Computed defect formation energy and maximum gap near the Fermi level in point defects in crystals that contain aluminium

This table holds the defect formation energy and maximum gap near the Fermi level of 6 point defects in crystals that contain aluminium. All values were computed in SIESTA 5.4.2 at the PBEsol level.

| crystal | crystal structure | defect | defect formation energy (eV) | max. gap near the Fermi level (eV) |
|---|---|---|---|---|
| Al3GaO6 | Cm | O vacancy (site 2 of 6), cell of 29 atoms | 5.933 | 3.01 |
| Al2GaInO6 | R3 | In-on-Ga antisite, cell of 40 atoms | 1.123 | 2.96 |
| AlN | wurtzite | N interstitial, −0.5% biaxial strain in the (0001) plane, cell of 37 atoms | 4.582 | 2.22 |
| ScAlCu2O4 | C2/m | Sc-on-Al antisite, cell of 32 atoms | -1.585 | 2.15 |
| Ga3AlN4 | P3m1 | Li interstitial, +3% biaxial strain in the (0001) plane, cell of 33 atoms | 2.538 | 1.99 |
| GaAlAs2 | R3m | F interstitial, cell of 29 atoms | -2.773 | 0.91 |

As a tendency, the crystals with the higher defect formation energies are also those with the larger maximum gaps near the Fermi level, with some exceptions. This does not hold for the N interstitial in AlN against the In-on-Ga antisite in Al2GaInO6. With 4.582 eV its defect formation energy is higher than the 1.123 eV of the In-on-Ga antisite in Al2GaInO6, but its maximum gap near the Fermi level is smaller: 2.22 eV compared with 2.96 eV. Each defect is neutral, and its energy assumes that atoms are exchanged with the pure elements.